**Estimated Vickers hardness and Poisson's ratio of crystals that contain phosphorus**

The table lists the estimated Vickers hardness and Poisson's ratio of 11 crystals that contain phosphorus, calculated with GFN1-xTB in tblite.

```
crystal            estimated Vickers hardness (GPa)  Poisson's ratio
AlGa2As2P (Imm2)                                4.9            0.270
B5SbAs2P2 (R3m)                                17.8            0.190
In5P4N (R3m)                                    3.6            0.337
Al4GaP5 (R3m)                                   5.8            0.265
Al5AsP4 (I-4m2)                                 5.5            0.277
Al4GaAs4P (R3m)                                 4.6            0.299
Ga2InP3 (Imm2)                                  5.4            0.287
Al5GaAs2P4 (Cm)                                 5.3            0.280
AlGa4As4P (R3m)                                 4.7            0.277
AlIn5As2P4 (P3m1)                               3.3            0.346
AlGa2In2P5 (C222)                               5.0            0.303
```

In this set, the Poisson's ratio is highest for AlIn5As2P4 (0.346) and lowest for B5SbAs2P2 (0.190). As the Poisson's ratio rises, the estimated Vickers hardness mostly drops, though not in every case.

Despite a Poisson's ratio of 0.287, higher than the 0.270 of AlGa2As2P, Ga2InP3 has an estimated Vickers hardness of 5.4 GPa, which is higher than the 4.9 GPa of AlGa2As2P. AlGa2In2P5 is another exception: its Poisson's ratio of 0.303 is higher than the 0.277 of AlGa4As4P, yet its estimated Vickers hardness of 5.0 GPa is higher than the 4.7 GPa of AlGa4As4P. Averaged over the 4 entries that contain indium, the Poisson's ratio is 0.318. For the rest it is 0.265.